Calculated band gap and effective hole mass for crystals of space group R3m

We calculated the band gap and effective hole mass of 6 crystals of space group R3m with RPBE. The runs were done in SIESTA. The table below collects the results. Before computing these properties, we relaxed each structure with PBEsol.

| crystal | band gap (eV) | hole mass (mₑ) |
|---|---|---|
| MgZn3CdS5 | 2.12 | 0.610 |
| SiC | 1.90 | 0.642 |
| MgZn3CdSe5 | 1.40 | 0.407 |
| MgZn3CdTe5 | 1.38 | 0.323 |
| Si9Ge5 | 0.46 | 0.183 |
| MgCd3Hg3Te7 | 0.42 | 0.113 |

In most cases, the crystals with a larger effective hole mass also have a larger band gap. The trend does not hold for SiC and MgZn3CdS5. SiC has an effective hole mass of 0.642 mₑ, which is larger than the 0.610 mₑ of MgZn3CdS5. Its band gap of 1.90 eV is still smaller than the 2.12 eV of MgZn3CdS5. These calculations do not show whether all of these crystals can be made. Some exist only on paper.